### A comparison of formation energy and band gap in crystals of space group Cm that contain tellurium

For this report, 11 crystals of space group Cm that contain tellurium were studied. Their formation energy and band gap, as calculated with PBE in the unnamed code, are shown in the table. The mean atomic mass is included for comparison. It is found from the formula rather than from the calculations.

\begin{tabular}{lrrr}
\hline
crystal & mean atomic mass (u) & formation energy (eV/atom) & band gap (eV) \\
\hline
Ge2Bi2Te5 & 133.47 & -0.1126 & 0.209 \\
Sr4Cd4Pb3Te3 & 128.89 & -0.5948 & 0.000 \\
GeSnSb2Te5 & 119.21 & -0.1088 & 0.000 \\
Ge2Pb2TeSe3 & 115.52 & -0.3388 & 0.367 \\
GeSnTe2 & 111.63 & -0.1800 & 0.453 \\
In2Te2S & 103.38 & -0.3596 & 0.000 \\
Sc2GeSnTe5 & 102.14 & -0.7104 & 0.470 \\
Sc2Ge2Te5 & 97.02 & -0.6805 & 0.714 \\
Cd3TeSeS & 95.98 & -0.5613 & 0.462 \\
Zn3CdTe2SeS & 84.35 & -0.5496 & 0.662 \\
In8TeSeS6 & 82.34 & -0.4682 & 1.235 \\
\hline
\end{tabular}

In most cases, a crystal with a larger band gap has a lower mean atomic mass. Ge2Bi2Te5 departs from this tendency: its band gap is larger than that of GeSnSb2Te5 (0.209 eV against 0.000 eV), yet its mean atomic mass is higher (133.47 u against 119.21 u).